### Results for point defects in crystals that contain selenium: maximum shift of a host atom and outward shift of the neighbours

This table gives calculated values of the maximum shift of a host atom and outward shift of the neighbours for 11 point defects in crystals that contain selenium. All values come from PBE+D3(BJ) calculations run in VASP 6.6.1.

```
crystal      crystal structure                                                                       defect  max. shift of a host atom (Å)  mean outward shift of neighbours (Å)
Ga3InTe2Se2               P3m1                           In-on-Te antisite (next to 3 Ga), cell of 32 atoms                          0.198                                 −0.20
HfPtSe2S2                   Pm                                          Pt-on-Hf antisite, cell of 24 atoms                          0.288                                 −0.12
W3MoSe5S3                 P3m1                                   Se vacancy (site 5 of 5), cell of 35 atoms                          0.068                                 −0.06
ZrHfSeS3                    Pm                             Se-on-S antisite (site 1 of 3), cell of 24 atoms                          0.042                                  0.03
Sb2Te2Se                  R-3m  Se-on-Sb antisite, +2% biaxial strain in the (0001) plane, cell of 35 atoms                          0.268                                  0.04
Zr3HfSe6S2                  Pm                                   Se vacancy (site 1 of 6), cell of 23 atoms                          0.095                                  0.05
In4Te2SeS                 P3m1                            Te-on-In antisite (site 1 of 4), cell of 32 atoms                          0.371                                  0.15
TaMoSe2S2                  R3m                                  Se vacancy (next to 3 Ta), cell of 23 atoms                          0.339                                  0.15
ZrTiSe4                   P2/m                         Se vacancy (next to 1 Ti and 2 Zr), cell of 23 atoms                          0.368                                  0.30
Hf4Te3Se3S2               P3m1                                   Te vacancy (site 3 of 3), cell of 35 atoms                          0.347                                  0.31
Hf2TaSeS5                 P3m1                                    S vacancy (site 5 of 5), cell of 35 atoms                          0.410                                  0.38
```

With 0.410 Å, the maximum shift of a host atom of the S vacancy in Hf2TaSeS5 is the largest in this table. The maximum shift of a host atom of the Se-on-S antisite in ZrHfSeS3, 0.042 Å, is the smallest. As a tendency, a crystal with a larger maximum shift of a host atom also has a larger outward shift of the neighbours. The In-on-Te antisite in Ga3InTe2Se2 and the Se-on-S antisite in ZrHfSeS3 go against this tendency. The maximum shift of a host atom is 0.198 Å for the In-on-Te antisite in Ga3InTe2Se2 and 0.042 Å for the Se-on-S antisite in ZrHfSeS3, so it is larger for the In-on-Te antisite in Ga3InTe2Se2, but the outward shift of the neighbours of the In-on-Te antisite in Ga3InTe2Se2 is smaller: −0.20 Å compared with 0.03 Å. Averaged over the 3 crystals that contain zirconium, the maximum shift of a host atom comes to 0.168 Å. The other crystals average 0.286 Å.